**Formation energy, volume per atom and maximum atomic spin moment across crystals that contain bismuth**

Below are the formation energy, volume per atom and maximum atomic spin moment of 14 crystals that contain bismuth, each calculated with PBE+U using VASP 6.6.1.

```
crystal       structure  formation energy (eV/atom)  volume per atom (Å³)  max. spin moment of an atom (μB)
EuTa2Bi2O9         Aea2                      -2.834                  14.4                               6.7
Mn4B3BiO10           Cm                      -2.336                  11.6                               4.7
Mn2Bi3Sb3O14       R-3m                      -1.911                  13.5                               4.6
Mn2AgBiO4        P4/nmm                      -1.405                  17.1                               4.5
LiMn2BiO4        P4/nmm                      -1.798                  14.8                               4.5
Fe7BiO12             Cm                      -1.600                  10.9                               4.3
Mn7BiO12             Cm                      -1.941                  10.9                               4.0
Mn2Pb4Bi2O13       Imm2                      -1.535                  14.6                               3.2
BaCo2Bi2O7           C2                      -1.735                  18.0                               3.0
TlCo2BiO6          P4mm                      -1.207                  13.5                               2.9
Co2BiNO6           Cmcm                      -1.003                  12.0                               2.7
Cr4Bi2O11          C2/m                      -1.872                  11.9                               2.5
Ca4VBi5O13           Pm                      -2.306                  16.0                               1.9
GaNi2BiO6            R3                      -1.515                  11.3                               1.8
```

I note that EuTa2Bi2O9 and Mn2Pb4Bi2O13 are close in volume per atom, 14.4 Å³ versus 14.6 Å³, yet far apart in maximum atomic spin moment, 6.7 μB versus 3.2 μB. Across this table, knowing the volume per atom says little about the maximum atomic spin moment.